This table collects calculated band gap and electron affinity for 6 films with (110) faces. The calculations were carried out in PySCF with PBEsol+D3(BJ). The geometries come from an earlier relaxation with PBEsol.

```
crystal      crystal structure    film  band gap (eV)  electron affinity (eV)
AlP(110)           zinc blende   9.7 Å          0.912                    5.02
InP(110)           zinc blende  12.5 Å          1.081                    4.12
CsCl(110)            rock salt   7.3 Å          3.872                    1.32
GeS2(110)                I-42d   5.9 Å          1.900                    4.39
CdSe(110)          zinc blende  17.2 Å          0.951                    4.71
InAgS2(110)              I-42d   8.2 Å          1.180                    4.70
```

There is a general tendency for the band gap to be smaller where the electron affinity is larger. GeS2(110) goes against this. Its electron affinity is larger than that of InP(110) (4.39 eV against 4.12 eV), yet its band gap is larger (1.900 eV against 1.081 eV). Looking at the electron affinity, the two ends of the range are AlP(110) at 5.02 eV and CsCl(110) at 1.32 eV.